### Comparing change in volume per atom and distance to the site's neighbours across silver-doped crystals

The following table covers 7 silver-doped crystals. It shows their calculated change in volume per atom and distance to the site's neighbours, obtained with PBE+D3(BJ) in VASP 6.6.1.

| crystal | crystal structure | defect | change in volume (%) | mean distance to neighbours (Å) |
|---|---|---|---|---|
| AuSbTe2 | R3m | Ag-doped, cell of 28 atoms | 0.3 | 2.865 |
| Al2Cu | I4/mmm | Ag-doped, cell of 27 atoms | 1.8 | 2.713 |
| HgIBr | P-4m2 | Ag-doped, cell of 24 atoms | −2.3 | 2.654 |
| CdHgBr4 | P-4m2 | Ag-doped, +2% biaxial strain in the (001) plane, cell of 24 atoms | −1.2 | 2.632 |
| BeBr2 | Ibam | Ag-doped, cell of 30 atoms | 3.5 | 2.611 |
| MgCl2 | CdI2 type | Ag-doped, cell of 27 atoms | 0.0 | 2.600 |
| Cu2BrCl | P4_2cm | Ag-doped, cell of 32 atoms | 1.4 | 2.477 |

The largest change in volume per atom in this set belongs to Ag-doped BeBr2, and the smallest change in volume per atom belongs to Ag-doped HgIBr. Their values are 3.5 % and −2.3 %. The change in volume per atom does not follow the distance to the site's neighbours in any obvious way. Neither one rises or falls with the other across the table. Ag-doped BeBr2 and Ag-doped MgCl2 have nearly the same distance to the site's neighbours, 2.611 Å and 2.600 Å. Their values of change in volume per atom, however, differ clearly: 3.5 % against 0.0 %.